### Crystals of four elements: density and mean nearest-neighbour distance

This table covers 12 crystals of four elements. It shows density and mean nearest-neighbour distance. These were computed with PET-OMAD-S+D3(BJ), using UPET. Unlike the other columns, the mean atomic mass is not computed. The formula gives it.

```
crystal,structure,mean atomic mass (u),density (g/cm³),mean nearest-neighbour distance (Å)
AlB3P2N2,Pmm2,19,2.505,1.6015
Li2InRhO4,P-3m1,37,5.011,1.8418
AlGaIn2O6,R3,42,6.544,1.9670
Li2MgSb2O7,I4/mmm,33,4.834,2.0092
YSc2GaN4,Cmmm,38,5.623,2.2000
Y2Sc4InN7,I4mm,41,5.625,2.2040
YSc2In2N5,R3m,48,6.610,2.2702
Mg2AlAgS4,I-42m,39,3.088,2.3184
AlInSbAs,Pmm2,85,5.104,2.5518
ZrHfPb2S6,Pmc2_1,88,6.817,2.5558
Cd6TeSe3S2,P3m1,92,5.652,2.5712
KYCd2Cl8,Cm,53,3.412,2.5877
```

The mean nearest-neighbour distance ranges from 1.6015 Å for AlB3P2N2 to 2.5877 Å for KYCd2Cl8. As a rule, a larger mean nearest-neighbour distance comes with a higher mean atomic mass. The rule is not strict. Compare YSc2GaN4 with AlGaIn2O6. YSc2GaN4 has the larger mean nearest-neighbour distance: 2.2000 Å against 1.9670 Å. Its mean atomic mass is lower, though: 38 u against 42 u. The mean nearest-neighbour distance of Cd6TeSe3S2 is 2.5712 Å. For KYCd2Cl8, it is 2.5877 Å, nearly the same. But the mean atomic mass values are 92 u and 53 u.